For 12 crystals that contain hafnium I computed the mean nearest-neighbour distances with PBEsol in VASP. The table gives the results. The mean atomic mass is taken from the formula and is not an output of the calculations.

```
crystal             mean nearest-neighbour distance (Å)  mean atomic mass (u)
HfNbW2Mo4 (P4/mmm)                               2.7496                   128
Hf2Ni2GeSn (P-4m2)                               2.5506                   111
HfTiCuSb3 (Pmm2)                                 2.8021                   109
HfTaNiSi2 (I-4m2)                                2.4749                    95
HfPbO3 (Amm2)                                    2.0982                    87
ZrHfNbN3 (I4mm)                                  2.2010                    67
Cs4HfTiCl12 (R-3m)                               2.6606                    66
ZrHfGe2S8 (P422)                                 2.3386                    56
ZrHf2TiO8 (Cm)                                   1.9993                    52
NaHf2AlO6 (P4/mmm)                               2.1457                    50
ZrHfMo4O16 (C2/m)                                1.7935                    41
MgSc2HfO6 (Imm2)                                 2.0106                    39
```

- Of all entries, HfTiCuSb3 shows the largest mean nearest-neighbour distance, at 2.8021 Å, while the smallest mean nearest-neighbour distance belongs to ZrHfMo4O16, at 1.7935 Å.
- Broadly, the mean nearest-neighbour distance rises with the mean atomic mass across the table, though not in every case.
- One exception is HfPbO3: its mean atomic mass is higher than that of ZrHfGe2S8 (87 u against 56 u), yet its mean nearest-neighbour distance is smaller (2.0982 Å against 2.3386 Å).